## Computed formation energy and band gap for crystals of space group I4/mmm that contain nitrogen

In a series of GPAW calculations with PBEsol, the formation energy and band gap were determined for 8 crystals of space group I4/mmm that contain nitrogen, and the table summarizes the outcome.

```
crystal	formation energy (eV/atom)	band gap (eV)
Ru4N3	0.52	0.0
HfMo2CN2	-0.55	0.0
HfTi2CN2	-1.53	0.0
TiW2N3	-0.62	0.0
Sc2AlN3	-1.72	0.2
Ti2N2O	-2.01	0.6
Zr2N2O	-2.22	1.5
Hf2N2O	-2.22	1.8
```

The series Ti2N2O 0.6 eV, Zr2N2O 1.5 eV, Hf2N2O 1.8 eV differs only in one element, which moves down a group of the periodic table, and the band gap grows with every step. A general tendency emerges from the data, in that a smaller band gap is usually found in crystals with a higher formation energy. Averaged over the 3 crystals that contain oxygen, the band gap comes to 1.3 eV, compared with 0.0 eV for the others.